### Crystals that contain potassium and their calculated mean nearest-neighbour distance, minimum optical phonon frequency and transverse speed of sound

This brief covers 10 crystals that contain potassium. Their mean nearest-neighbour distance, minimum optical phonon frequency and transverse speed of sound, as listed in the table, were calculated with PET-OMAD-S in UPET 0.3.1.

| crystal | structure | mean nearest-neighbour distance (Å) | min. optical phonon at Γ (cm⁻¹) | transverse speed of sound (km/s) |
|---|---|---|---|---|
| K2S3 | Pnma | 2.5068 | 36.0 | 1.9 |
| K4ZnAsP | R3m | 2.8432 | 40.0 | 1.8 |
| CsKS | P4/nmm | 3.1977 | 43.8 | 1.5 |
| K2PtBr4 | P4/mmm | 2.7034 | 48.4 | 1.3 |
| CsKMgTe2 | P-4m2 | 3.1757 | 53.1 | 1.4 |
| K3SbS3 | R3c | 2.7288 | 57.3 | 1.9 |
| KLiTe | P4/nmm | 3.0559 | 66.7 | 1.9 |
| KLaS2 | R-3m | 2.9798 | 91.1 | 2.3 |
| K2S | antifluorite | 3.1759 | 125.0 | 2.4 |
| KNbO3 | R3m | 2.0717 | 174.5 | 3.0 |

Crystals with a higher minimum optical phonon frequency tend to have a higher transverse speed of sound as well. The tendency does not hold for CsKMgTe2 compared with K2S3. Although the minimum optical phonon frequency of CsKMgTe2 is higher, 53.1 cm⁻¹ as opposed to 36.0 cm⁻¹, its transverse speed of sound of 1.4 km/s is lower than the 1.9 km/s of K2S3. K2PtBr4 and K4ZnAsP also do not follow the trend. The minimum optical phonon frequency is higher for K2PtBr4 (48.4 cm⁻¹) than for K4ZnAsP (40.0 cm⁻¹), while the transverse speed of sound of K2PtBr4 (1.3 km/s) is lower than that of K4ZnAsP (1.8 km/s). Of all entries, the minimum optical phonon frequency is highest for KNbO3, at 174.5 cm⁻¹, and lowest for K2S3, at 36.0 cm⁻¹.